Computed mean nearest-neighbour distance, density of states near the Fermi level and formation energy for crystals that contain nickel

This table contains mean nearest-neighbour distance, density of states near the Fermi level and formation energy of 13 crystals that contain nickel, computed at the PW91 level with SIESTA. No calculation is involved in the mean atomic mass, which is fixed by the formula.

| crystal | mean nearest-neighbour distance (Å) | DOS within 0.2 eV of the Fermi level (states/eV per atom) | formation energy (eV/atom) | mean atomic mass (u) |
|---|---|---|---|---|
| In4Ni3Pt (R3) | 2.64 | 0.4 | −0.07 | 104 |
| AlNiCuAg (F-43m) | 2.62 | 0.4 | −0.05 | 64 |
| Fe2Co2NiPd3 (P2/m) | 2.58 | 0.9 | 0.00 | 76 |
| Ni4CuAgSn2 (R-3m) | 2.58 | 0.6 | −0.03 | 80 |
| GaNiCuPd (F-43m) | 2.57 | 0.5 | −0.30 | 75 |
| Al2NiRh (P4/mmm) | 2.54 | 0.4 | −0.86 | 54 |
| Al4Ni3Pt (R3) | 2.45 | 0.3 | −0.76 | 60 |
| Al3NiCu (P3m1) | 2.45 | 0.2 | −0.44 | 41 |
| Ga4Ni3Pt (R3) | 2.45 | 0.3 | −0.42 | 81 |
| Al4Ni3Cu2Pt (P3m1) | 2.42 | 0.5 | −0.45 | 61 |
| NiRu3Si3Ge (Pm) | 2.41 | 0.4 | −0.43 | 65 |
| CoNi2IrSi4 (Pm) | 2.32 | 0.4 | −0.53 | 60 |
| Li2NiAuO4 (I-4m2) | 2.04 | 0.3 | −0.99 | 42 |

The formation energy is highest for Fe2Co2NiPd3 and lowest for Li2NiAuO4, with values of 0.00 eV/atom and −0.99 eV/atom respectively. In general, the formation energy is higher where the mean atomic mass is higher.

Not all crystals follow this pattern. For In4Ni3Pt, the mean atomic mass is 104 u and thus higher than the 76 u of Fe2Co2NiPd3, while the formation energy of In4Ni3Pt (−0.07 eV/atom) is lower than that of Fe2Co2NiPd3 (0.00 eV/atom). The formation energy increases steadily down the group in the series Al4Ni3Pt −0.76 eV/atom, Ga4Ni3Pt −0.42 eV/atom, In4Ni3Pt −0.07 eV/atom, in which only one element is varied.